### Maximum gap near the Fermi level and maximum shift of a host atom: results for point defects in crystals that contain oxygen

For 12 point defects in crystals that contain oxygen, we calculated maximum gap near the Fermi level and maximum shift of a host atom with PBEsol in VASP 6.6.1. The results are in the table.

```
crystal       crystal structure                                               defect  max. gap near the Fermi level (eV)  max. shift of a host atom (Å)
AlGaIn2O6                    R3    Ga-on-In antisite (site 2 of 2), cell of 40 atoms                                2.13                            0.2
MgTiO3                      R-3                  Ti-on-Mg antisite, cell of 40 atoms                                3.14                            0.1
GaInO3                      R-3                  In-on-Ga antisite, cell of 40 atoms                                1.68                            0.2
AlGaO3                       Cm           Ga vacancy (4-fold site), cell of 29 atoms                                2.99                            0.1
MgSiO3                     Pnma                         Mg vacancy, cell of 39 atoms                                5.61                            0.1
In2SiGeO7                    Cm                  Si-on-In antisite, cell of 33 atoms                                2.08                            0.9
CuPb2H4Cl2O4               P4mm                         Pb vacancy, cell of 25 atoms                                2.53                            0.3
ZrO2                   P4_2/mnm                          O vacancy, cell of 23 atoms                                2.65                            0.1
SrSb2O6                   P-31m                          O vacancy, cell of 26 atoms                                1.64                            0.2
BiSbO4                     C2/c            O vacancy (3-fold site), cell of 35 atoms                                1.85                            0.4
MgZn2O3                      Cm                     O interstitial, cell of 37 atoms                                1.54                            0.8
SiGeO4                  P-42_1m  O vacancy (next to 1 Ge and 2 Si), cell of 23 atoms                                2.47                            0.4
```

Across the table, the maximum gap near the Fermi level ranges from 1.54 eV for the O interstitial in MgZn2O3 to 5.61 eV for the Mg vacancy in MgSiO3. A larger maximum gap near the Fermi level tends to go with a smaller maximum shift of a host atom.

The O vacancy in SiGeO4 is an exception. Its maximum gap near the Fermi level is larger than that of the In-on-Ga antisite in GaInO3 (2.47 eV against 1.68 eV), but its maximum shift of a host atom is larger (0.4 Å against 0.2 Å). The 3 crystals that contain magnesium have a mean maximum gap near the Fermi level of 3.43 eV. For the others, the mean is 2.22 eV.